Volume per atom and shortest interatomic distance across crystals of two elements

This brief covers 20 crystals of two elements. The volume per atom and shortest interatomic distance in the table come from my PBEsol calculations in the unnamed code.

| crystal | structure | volume per atom (Å³) | shortest distance (Å) |
|---|---|---|---|
| Zr3N4 | R-3m | 12.0 | 2.043 |
| Pd2Ge | P-62m | 14.7 | 2.470 |
| Li2O2 | P6_3/mmc | 8.0 | 1.523 |
| WTe2 | Fm-3m | 23.7 | 2.846 |
| NaCl3 | Pm-3n | 19.6 | 2.698 |
| Nb3Ga | Pm-3n | 16.8 | 2.560 |
| SnPt | NiAs type | 20.0 | 2.720 |
| Ru2Si | Pnma | 12.9 | 2.434 |
| AlPt3 | P4/mbm | 14.6 | 2.546 |
| SnSe2 | 2H-MoS2 type | 23.1 | 2.779 |
| TiPt3 | Cu3Au type | 14.8 | 2.757 |
| CoBi | CsCl type | 18.1 | 2.864 |
| BAs | rock salt | 11.9 | 2.284 |
| Al2O3 | R-3 | 9.0 | 1.837 |
| Li2Ca | cubic Laves | 27.2 | 3.067 |
| SnO | litharge | 16.2 | 2.211 |
| V3Ga | Pm-3n | 13.2 | 2.361 |
| ZrSe2 | fluorite | 23.0 | 2.818 |
| HgF2 | fluorite | 14.2 | 2.398 |
| CoAs3 | Im-3 | 16.9 | 2.310 |

For volume per atom, the range runs from 8.0 Å³ for Li2O2 up to 27.2 Å³ for Li2Ca. Crystals with a larger shortest interatomic distance mostly have a larger volume per atom as well, though not in every case. Compare Ru2Si with SnO: Ru2Si has the larger shortest interatomic distance (2.434 Å versus 2.211 Å), but a volume per atom (12.9 Å³) that is smaller than that of SnO (16.2 Å³). The tendency also fails for AlPt3 and CoAs3. I get 2.546 Å and 2.310 Å for the shortest interatomic distance, so AlPt3 has the larger shortest interatomic distance, but I get 14.6 Å³ and 16.9 Å³ for the volume per atom, so its volume per atom is smaller. SnSe2 and TiPt3 share almost the same shortest interatomic distance, at 2.779 Å and 2.757 Å, but their volume per atom differs, 23.1 Å³ for SnSe2 and 14.8 Å³ for TiPt3. Mean volume per atom: 11.1 Å³ for the 3 crystals that contain oxygen, 17.5 Å³ for all others.